For this table we calculated the density, lattice parameter a and formation energy of 6 crystals of space group P-42m that contain selenium, using PET-OMAD-S as implemented in UPET 0.3.1. The mean atomic mass is not a calculated result. It follows directly from the formula.

```
crystal,density (g/cm³),a (Å),mean atomic mass (u),formation energy (eV/atom)
Ga3InTl4Se8,7.13,7.97,111,-0.5196
TaNbCu6Se8,6.12,5.59,80,-0.4850
AlGaIn6Se8,5.76,7.92,89,-0.4836
Cd4TeSe2S,5.56,6.12,96,-0.5176
Zn4TeSe2S,5.25,5.68,72,-0.6140
Li3PSe2S2,2.74,5.68,34,-0.8440
```

The lattice parameter a spans from 5.59 Å for TaNbCu6Se8 up to 7.97 Å for Ga3InTl4Se8. On the whole, lattice parameter a and mean atomic mass rise together here: a larger lattice parameter a usually comes with a higher mean atomic mass. An example that goes the other way: the lattice parameter a of Li3PSe2S2 (5.68 Å) is larger than that of TaNbCu6Se8 (5.59 Å), and still Li3PSe2S2 has a lower mean atomic mass, 34 u compared with 80 u. For TaNbCu6Se8 and Li3PSe2S2 the lattice parameter a is almost the same (5.59 Å versus 5.68 Å), yet the mean atomic mass of TaNbCu6Se8 is 80 u and that of Li3PSe2S2 is 34 u. Averaged over the 3 crystals that contain sulfur, the lattice parameter a is 5.83 Å. For the remaining crystals it is 7.16 Å.